# Computed values for crystals of space group Pm-3m that contain silicon: lattice parameter a and formation energy

Using SevenNet 0.13.0 with SevenNet-0, the lattice parameter a and formation energy were calculated for 9 crystals of space group Pm-3m that contain silicon, and the results are gathered in the table.

| crystal | a (Å) | formation energy (eV/atom) |
|---|---|---|
| Pd3RuSi8 | 5.769 | -0.34 |
| NiPd3Si8 | 5.753 | -0.29 |
| TiPd3Si8 | 5.859 | -0.22 |
| Pd3PtSi8 | 5.832 | -0.29 |
| Ba3SiO | 5.461 | -1.21 |
| CoNi3Si8 | 5.417 | -0.41 |
| Fe13Si3 | 5.643 | -0.26 |
| NiRu3Si8 | 5.621 | -0.38 |
| CoPd3Si8 | 5.714 | -0.33 |

The lattice parameter a and the formation energy tend to rise together, with a larger lattice parameter a generally accompanied by a higher formation energy. Pd3RuSi8 does not fit this tendency: its lattice parameter a is larger than that of Fe13Si3 (5.769 Å against 5.643 Å), yet its formation energy is lower (-0.34 eV/atom against -0.26 eV/atom).

The largest lattice parameter a in the table belongs to TiPd3Si8 (5.859 Å), and the smallest to CoNi3Si8 (5.417 Å). The mean lattice parameter a is 5.785 Å among the 5 crystals that contain palladium and 5.535 Å among the rest.